### Substitution energy and change in volume per atom for a set of fluorine-doped crystals

Values: substitution energy and change in volume per atom of 14 fluorine-doped crystals, obtained from r2SCAN+rVV10 calculations run in the unnamed plane-wave code.

```json
[
  {"crystal": "SnO", "crystal structure": "P4/nmm", "defect": "F-doped, cell of 32 atoms", "substitution energy (eV)": 0.064, "change in volume (%)": -1.6},
  {"crystal": "MoO3", "crystal structure": "P2_1/m", "defect": "F-doped, cell of 32 atoms", "substitution energy (eV)": -0.547, "change in volume (%)": -0.2},
  {"crystal": "Ti3O", "crystal structure": "P-31c", "defect": "F-doped, cell of 48 atoms", "substitution energy (eV)": 2.100, "change in volume (%)": 0.4},
  {"crystal": "MgCu2O3", "crystal structure": "Pmmn", "defect": "F-doped, cell of 48 atoms", "substitution energy (eV)": -0.705, "change in volume (%)": 0.5},
  {"crystal": "WMoO6", "crystal structure": "Pm", "defect": "F-doped, +3% biaxial strain in the (001) plane, cell of 32 atoms", "substitution energy (eV)": -0.903, "change in volume (%)": 0.5},
  {"crystal": "SrCu2O3", "crystal structure": "Cmmm", "defect": "F-doped, cell of 36 atoms", "substitution energy (eV)": -1.069, "change in volume (%)": 0.5},
  {"crystal": "SrCuO2", "crystal structure": "P4/mmm", "defect": "F-doped, cell of 32 atoms", "substitution energy (eV)": -1.657, "change in volume (%)": 0.8},
  {"crystal": "WC", "crystal structure": "WC type", "defect": "F-doped, cell of 36 atoms", "substitution energy (eV)": 1.081, "change in volume (%)": 0.8},
  {"crystal": "Ti2O", "crystal structure": "CdI2 type", "defect": "F-doped, cell of 27 atoms", "substitution energy (eV)": 2.152, "change in volume (%)": 0.8},
  {"crystal": "TaWO4", "crystal structure": "P-42_1m", "defect": "F-doped, cell of 24 atoms", "substitution energy (eV)": 0.271, "change in volume (%)": 1.0},
  {"crystal": "LuScAl2O6", "crystal structure": "P-3m1", "defect": "F-doped, cell of 30 atoms", "substitution energy (eV)": 1.885, "change in volume (%)": 1.1},
  {"crystal": "PbO2", "crystal structure": "Pbcn", "defect": "F-doped, cell of 24 atoms", "substitution energy (eV)": -2.025, "change in volume (%)": 2.2},
  {"crystal": "Ga2CO", "crystal structure": "R3m", "defect": "F-doped, cell of 28 atoms", "substitution energy (eV)": 0.933, "change in volume (%)": 2.2},
  {"crystal": "MgGeSn4O6", "crystal structure": "Pmm2", "defect": "F-doped, cell of 24 atoms", "substitution energy (eV)": -0.582, "change in volume (%)": 3.3}
]
```

At the extremes of change in volume per atom stand F-doped MgGeSn4O6 with 3.3 % and F-doped SnO with -1.6 %. These data show no clear trend of change in volume per atom with substitution energy.